Table: mean nearest-neighbour distance, density and Fermi velocity for crystals that contain tin

Here we collect 11 crystals that contain tin and their mean nearest-neighbour distance, density and Fermi velocity. Every value was calculated with optB88-vdW, using SIESTA 5.4.2.

```
crystal,structure,mean nearest-neighbour distance (Å),density (g/cm³),mean Fermi velocity (×10⁵ m/s)
ZnSnN2,P-6m2,2.0268,5.6,2.641
ZnSn,I-4m2,2.8533,6.5,11.573
HgSnBiAs,R3m,2.7500,7.2,4.823
Li2AuSn,F-43m,2.8438,7.7,10.247
TiCo2Sn,Heusler,2.6357,8.4,2.710
NiSn,CsCl type,2.7689,9.0,6.131
Ni2CuSn,Heusler,2.6036,9.2,6.057
Ag3Sn,Imm2,2.9585,9.3,10.140
CoCuAgSn,Pmmm,2.6760,9.4,3.318
Ni2AgSn,Heusler,2.6897,9.5,5.977
Ni2AuSn,Heusler,2.6933,12.0,6.251
```

The mean nearest-neighbour distance ranges from 2.0268 Å for ZnSnN2 up to 2.9585 Å for Ag3Sn. On the whole, the Fermi velocity and the mean nearest-neighbour distance go up together: a higher Fermi velocity tends to come with a larger mean nearest-neighbour distance. Ni2CuSn and HgSnBiAs go the other way. Although the Fermi velocity of Ni2CuSn (6.057 ×10⁵ m/s) is higher than that of HgSnBiAs (4.823 ×10⁵ m/s), the mean nearest-neighbour distance of Ni2CuSn (2.6036 Å) is smaller than that of HgSnBiAs (2.7500 Å). Here is a series where one element moves down its group: Ni2CuSn 2.6036 Å, Ni2AgSn 2.6897 Å, Ni2AuSn 2.6933 Å. The mean nearest-neighbour distance rises at every step.